Table of effective hole mass and mean nearest-neighbour distance for crystals of space group P3m1 that contain tellurium

The effective hole mass and mean nearest-neighbour distance in this table come from PBE+D3(BJ) calculations in GPAW 26.7.0 and cover 10 crystals of space group P3m1 that contain tellurium. The mean atomic mass is not a calculated result. It follows from the formula.

```
crystal         mean atomic mass (u)  hole mass (mₑ)  mean nearest-neighbour distance (Å)
Al4TeSe2S                       53.2           0.310                               2.4727
Al8Te3Se3S2                     56.2           0.324                               2.4957
Al3Ga5Te2Se3S3                  63.6           0.299                               2.4591
Sn4TeSe4S3                      84.5           0.603                               2.6734
GaIn3TeSeS2                     85.6           0.203                               2.5948
MgCdTe2                         98.0           0.316                               2.7852
W2TeS3                          98.6           0.772                               2.4650
WMoTe2S2                        99.9           0.858                               2.5169
Mo2Te3Se                       108.9           1.719                               2.6523
W3MoTe2Se6                     114.7           0.966                               2.5660
```

The largest effective hole mass in the table belongs to Mo2Te3Se (1.719 mₑ), the smallest to GaIn3TeSeS2 (0.203 mₑ). I see a general tendency for a larger effective hole mass to go with a higher mean atomic mass. One exception is Al8Te3Se3S2: its effective hole mass is larger than that of GaIn3TeSeS2 (0.324 mₑ against 0.203 mₑ), yet its mean atomic mass is lower (56.2 u against 85.6 u). Sn4TeSe4S3 and MgCdTe2 likewise do not fit. Of the two, Sn4TeSe4S3 has the larger effective hole mass, 0.603 mₑ as opposed to 0.316 mₑ, yet I get a mean atomic mass of 84.5 u for Sn4TeSe4S3, which is lower than the 98.0 u of MgCdTe2. Averaged over the 3 crystals that contain molybdenum, the effective hole mass is 1.181 mₑ, against 0.404 mₑ for the rest. The effective hole mass hardly separates Al4TeSe2S (0.310 mₑ) from MgCdTe2 (0.316 mₑ). The mean atomic mass does: 53.2 u against 98.0 u.